The table lists the volume per atom and density of 6 elemental crystals, calculated with LDA in VASP.

| crystal | volume per atom (Å³) | density (g/cm³) |
|---|---|---|
| Be (P6/mmm) | 7.70 | 1.94 |
| F (fcc) | 8.38 | 3.77 |
| Cu (Immm) | 10.94 | 9.64 |
| Zn (P6_3/mmc) | 13.69 | 7.93 |
| Mo (fcc) | 15.31 | 10.41 |
| Li (P4_132) | 20.78 | 0.56 |

Among the listed crystals, the volume per atom is largest for Li (20.78 Å³) and smallest for Be (7.70 Å³). Within this table, the density cannot be inferred from the volume per atom. The two show no clear trend. The mean atomic mass (in u) divided by the volume per atom (in Å³) gives the density, and the factor 1.6605 converts the result to g/cm³.